The table covers 7 point defects in crystals that contain niobium. For each one it lists the maximum gap near the Fermi level and defect formation energy, as calculated in Quantum ESPRESSO with LDA.

| crystal | crystal structure | defect | max. gap near the Fermi level (eV) | defect formation energy (eV) |
|---|---|---|---|---|
| TaNbO5 | Pm | O vacancy (next to 2 Nb and 1 Ta), cell of 27 atoms | 1.608 | 5.995 |
| Ta3NbO10 | Pm | O vacancy (site 3 of 10), cell of 27 atoms | 2.632 | 6.352 |
| NaLiNb2O6 | R3 | Nb vacancy (site 1 of 2), cell of 39 atoms | 1.676 | 17.354 |
| ScNbPb2O6 | Amm2 | Nb interstitial, cell of 31 atoms | 0.348 | 2.967 |
| LiNbO3 | R3c | Li-on-Nb antisite, cell of 40 atoms | 3.291 | 13.519 |
| Li2TaNbO6 | R3 | Li interstitial, cell of 41 atoms | 3.198 | −0.867 |
| NbBO4 | I4_1/amd | O vacancy, cell of 35 atoms | 1.825 | 5.770 |

If you look for a link between defect formation energy and maximum gap near the Fermi level in these data, you will not find a clear one.

We consider only neutral defects, with energies given for exchange of atoms with the pure elements.